Let me start with what is in the table: 9 crystals of space group Imm2 that contain germanium and their longitudinal speed of sound, density and transverse speed of sound, each value from an unnamed-code calculation with PBEsol. Here the calculations say nothing about whether each crystal can be made. Some of them exist only on paper.

<table>
<tr><th>crystal</th><th>longitudinal speed of sound (km/s)</th><th>density (g/cm³)</th><th>transverse speed of sound (km/s)</th></tr>
<tr><td>GeSn2Pb2</td><td>2.9</td><td>6.90</td><td>1.509</td></tr>
<tr><td>W4SiGe7</td><td>5.8</td><td>11.96</td><td>3.571</td></tr>
<tr><td>SiGe</td><td>6.3</td><td>3.93</td><td>3.789</td></tr>
<tr><td>TiVGe2</td><td>5.3</td><td>6.82</td><td>2.327</td></tr>
<tr><td>Zr3Mn3Ir3SiGe2</td><td>5.4</td><td>11.42</td><td>2.649</td></tr>
<tr><td>W4Si3Ge5</td><td>6.1</td><td>11.43</td><td>3.824</td></tr>
<tr><td>Cu2GeSe2S</td><td>4.6</td><td>5.38</td><td>2.316</td></tr>
<tr><td>W4Si7Ge</td><td>6.9</td><td>10.26</td><td>4.351</td></tr>
<tr><td>Li3CoNi5Ge3</td><td>5.3</td><td>7.51</td><td>2.311</td></tr>
</table>

Nothing in the table has a transverse speed of sound above that of W4Si7Ge, 4.351 km/s, or below that of GeSn2Pb2, 1.509 km/s. As a rough rule in this table, a higher transverse speed of sound goes along with a higher longitudinal speed of sound, with some exceptions. Not every pair fits. With 3.824 km/s, W4Si3Ge5 has a higher transverse speed of sound than SiGe (3.789 km/s), and still its longitudinal speed of sound of 6.1 km/s is lower than that of SiGe, 6.3 km/s. Averaging the transverse speed of sound over the 5 crystals that contain silicon gives 3.637 km/s. Over the others it gives 2.116 km/s.